Poisson's ratio and shear modulus of crystals that contain tin

For 11 crystals that contain tin, Poisson's ratio and shear modulus were calculated with PBE+D3(BJ) using VASP 6.6.1. The results are tabulated below.

| crystal | structure | Poisson's ratio | shear modulus (GPa) |
|---|---|---|---|
| PtSnS4 | P2/m | 0.23 | 30.3 |
| SnO | P4/nmm | 0.24 | 26.4 |
| NbSnSe2S2 | P3m1 | 0.24 | 25.0 |
| GeSnSe3S | P3m1 | 0.26 | 20.6 |
| GeSnSe2S2 | P3m1 | 0.27 | 20.1 |
| ZrSnSe2S2 | P2/m | 0.27 | 19.1 |
| HgSnSe2 | Cm | 0.28 | 15.2 |
| GeSnSe4 | P-3m1 | 0.29 | 18.6 |
| ZrPtSn2Se8 | P2/m | 0.29 | 16.4 |
| ReSnS4 | P-6m2 | 0.38 | 13.4 |
| ZnCd2SnO4 | Amm2 | 0.38 | 22.3 |

Crystals with a higher shear modulus mostly have a lower Poisson's ratio. An exception: the shear modulus of ZnCd2SnO4 is higher than that of HgSnSe2 (22.3 GPa against 15.2 GPa), whereas its Poisson's ratio is higher (0.38 against 0.28).